# Computed ionisation energy, band gap and surface energy for a set of films that contain cadmium

A table of 15 films that contain cadmium is given below, with the ionisation energy, band gap and surface energy of each. These quantities were computed with r2SCAN, and the unnamed code was used for the calculations.

\begin{tabular}{lrrrrr}
\hline
crystal & crystal structure & film & ionisation energy (eV) & band gap (eV) & surface energy (J/m²) \\
\hline
CdHgTeS(11-20) & R3m & 4.4 Å & 5.7 & 1.86 & 0.158 \\
CdHg2Te2Se(11-20) & P3m1 & 9.2 Å & 5.4 & 1.17 & 0.171 \\
Cd2Hg3Te3Se2(010) & Cm & 9.2 Å & 5.4 & 1.18 & 0.196 \\
MgCdHg3S5(100) & Imm2 & 4.1 Å & 6.0 & 1.85 & 0.303 \\
Zn4CdTeSe4(11-20) & R3m & 6.1 Å & 5.8 & 2.21 & 0.327 \\
CdSe(10-10) & wurtzite & 15.2 Å & 6.0 & 1.45 & 0.328 \\
Cd2HgSeS2(010) & Cm & 8.3 Å & 6.0 & 1.58 & 0.339 \\
Zn3Cd3TeSe3S2(10-10) & P31m & 18.9 Å & 5.8 & 1.83 & 0.345 \\
Mg2CdSeS2(010) & Cmc2\_1 & 3.6 Å & 6.4 & 3.52 & 0.421 \\
Mg2CdSe3(010) & Cc & 12.7 Å & 6.4 & 2.70 & 0.462 \\
CdS(110) & zinc blende & 18.5 Å & 6.3 & 1.78 & 0.465 \\
V2Cd2O7(110) & C2/m & 11.1 Å & 7.5 & 3.09 & 0.531 \\
Mg2Cd2HgTeSe4(100) & C2 & 4.8 Å & 5.9 & 1.65 & 0.601 \\
CdO(001) & P4\_2/mnm & 7.2 Å & 5.9 & 0.89 & 1.061 \\
CdSnO3(11-20) & R-3 & 11.0 Å & 7.0 & 1.61 & 1.350 \\
\hline
\end{tabular}

A mean ionisation energy of 6.8 eV is found for the 3 crystals that contain oxygen, and one of 5.9 eV for all the others. As a rule, crystals with a higher ionisation energy are seen to have a higher surface energy as well, although there are exceptions.

Not all crystals follow the trend, as Mg2CdSeS2(010) and CdO(001) show. The ionisation energy is higher for Mg2CdSeS2(010) (6.4 eV versus 5.9 eV), but the surface energy of Mg2CdSeS2(010), 0.421 J/m², is lower than that of CdO(001), 1.061 J/m². Another exception is seen when MgCdHg3S5(100) is compared with Zn3Cd3TeSe3S2(10-10). Although the ionisation energy of MgCdHg3S5(100) is higher (6.0 eV versus 5.8 eV), the surface energy of MgCdHg3S5(100) is lower, with 0.303 J/m² against 0.345 J/m².